# Calculated electron affinity, minimum direct gap and ionisation energy for films with (11-20) faces that contain sulfur

The table lists the electron affinity, minimum direct gap and ionisation energy of 12 films with (11-20) faces that contain sulfur, calculated with PBEsol in GPAW. All crystal structures had been relaxed with another method, r2SCAN, before these runs.

| crystal | crystal structure | film | electron affinity (eV) | minimum direct gap (eV) | ionisation energy (eV) |
|---|---|---|---|---|---|
| KBiS2(11-20) | R-3m | 8.3 Å | 2.43 | 2.0 | 4.42 |
| Hg2TeS(11-20) | R3m | 4.4 Å | 3.84 | 1.4 | 5.24 |
| NaYS2(11-20) | R-3m | 3.9 Å | 2.62 | 3.1 | 5.67 |
| Mg4Se3S(11-20) | P-6m2 | 6.7 Å | 3.43 | 2.3 | 5.72 |
| Ca3SeS2(11-20) | P-6m2 | 8.0 Å | 2.42 | 2.3 | 4.67 |
| Hg2SeS(11-20) | P3m1 | 6.4 Å | 4.56 | 1.1 | 5.66 |
| YTlS2(11-20) | R-3m | 5.9 Å | 3.37 | 1.2 | 4.25 |
| HgGeS(11-20) | P3m1 | 10.7 Å | 4.19 | 1.2 | 5.21 |
| Pb2TeS(11-20) | R-3m | 8.9 Å | 3.59 | 1.2 | 4.70 |
| Zn2BeS3(11-20) | P3m1 | 7.3 Å | 3.27 | 3.0 | 6.27 |
| HgPbS2(11-20) | R3m | 8.2 Å | 3.85 | 1.6 | 5.18 |
| GeSnSeS(11-20) | R3m | 8.0 Å | 3.77 | 1.2 | 4.66 |

Hg2SeS(11-20) tops the table in electron affinity with 4.56 eV, while Ca3SeS2(11-20) is at the bottom with 2.42 eV. On the whole, the electron affinity is smaller where the minimum direct gap is larger.

One exception is HgPbS2(11-20) compared with YTlS2(11-20): a larger minimum direct gap (1.6 eV against 1.2 eV), but a larger electron affinity (3.85 eV against 3.37 eV). Likewise, Hg2TeS(11-20) has a larger minimum direct gap than Pb2TeS(11-20) (1.4 eV against 1.2 eV), yet its electron affinity is larger, at 3.84 eV against 3.59 eV.